The rows hold 8 crystals of space group Pmm2. Their minimum direct gaps are calculated values, obtained with optB88-vdW in CP2K. PBE+D3(BJ) was used for the relaxation that preceded these calculations. The mean atomic mass was not computed. It is read off the chemical formula.

```
crystal     mean atomic mass (u)  minimum direct gap (eV)
WMo3S8                        61                     1.47
W3MoSe4S4                     91                     1.03
W3MoS8                        75                     1.45
W3MoSe8                      107                     1.07
AlB3N4                        14                     2.98
HfTiGe2O8                     42                     2.03
W2TeSe3                      122                     0.89
W3MoTe4Se4                   123                     0.86
```

- Sort the rows by mean atomic mass, and the minimum direct gap mostly falls.
- W3MoSe8 and W3MoSe4S4 go against this. W3MoSe8 has the higher mean atomic mass (107 u against 91 u) but the larger minimum direct gap (1.07 eV against 1.03 eV).
- The largest minimum direct gap belongs to AlB3N4 (2.98 eV), and the smallest minimum direct gap to W3MoTe4Se4 (0.86 eV).